I calculated the minimum direct gaps of 9 crystals of space group P4/mmm that contain oxygen with revTPSS in VASP 6.6.1, and the table below lists the results. The structures are not relaxed at this level. I took them from a PBEsol relaxation done beforehand. Unlike the other columns, the mean atomic mass is not computed but read off the formula.

```
crystal,mean atomic mass (u),minimum direct gap (eV)
Ba2ScTaO6,60,1.2
Ba2TaAlO6,58,1.4
Ca2ScNbO6,31,1.4
Zr2SnPbO6,60,2.0
SrCaTi2O6,32,2.3
La2ScAlO6,45,2.9
BaZr2SnO6,53,3.1
SrCaZr2O6,41,3.8
SrCaHf2O6,58,4.1
```

There is no clear trend linking the minimum direct gap to the mean atomic mass across these rows.